### Crystals that contain lutetium: formation energy, band gap on the k-point mesh and maximum atomic spin moment

Below are the formation energy, band gap on the k-point mesh and maximum atomic spin moment of 14 crystals that contain lutetium. We calculated them with PBE+U, using VASP. A gap below 0.1 eV counts as zero.

| crystal | structure | formation energy (eV/atom) | gap on the k-point mesh (eV) | max. spin moment of an atom (μB) |
|---|---|---|---|---|
| LuSc2Mn3O9 | P6_3cm | −3.032 | 1.32 | 3.8 |
| Gd2LuRu4Ge4 | Immm | −0.536 | 0.00 | 6.9 |
| LuMnO3 | P6_3cm | −3.116 | 1.28 | 3.8 |
| NaLuCo2F8 | I422 | −3.151 | 3.59 | 2.8 |
| Lu2Ni2O5 | Pbam | −2.588 | 2.72 | 1.7 |
| Ba2LuMn4O8 | Cmmm | −2.536 | 0.00 | 4.4 |
| EuLu2O4 | Pnma | −3.829 | 1.59 | 6.7 |
| Lu2MnNiO6 | P2_1/c | −2.897 | 1.98 | 3.1 |
| LuVMn6O12 | C2/m | −2.243 | 0.37 | 4.0 |
| Sr2LuFeO5 | Ima2 | −3.031 | 2.56 | 4.2 |
| Sr2LuNi3O7 | Pmm2 | −2.254 | 0.00 | 1.7 |
| LuVTeO6 | P-31c | −2.492 | 1.03 | 0.0 |
| Lu2FeO4 | Cmce | −3.150 | 1.81 | 3.7 |
| Eu4LuMo2B7 | Cmmm | 0.275 | 0.00 | 6.7 |

- Of all the crystals here, Eu4LuMo2B7 has the highest formation energy: 0.275 eV/atom. At the other end sits EuLu2O4, with −3.829 eV/atom.
- Compare the band gap on the k-point mesh with the formation energy. In most cases the crystal whose band gap on the k-point mesh is larger has the lower formation energy.
- Lu2Ni2O5 is an exception. Its band gap on the k-point mesh is larger than that of LuMnO3 (2.72 eV against 1.28 eV). Yet its formation energy is higher: −2.588 eV/atom against −3.116 eV/atom.
- Take the averages. The 11 crystals that contain oxygen come to −2.833 eV/atom in formation energy, and the rest to −1.137 eV/atom.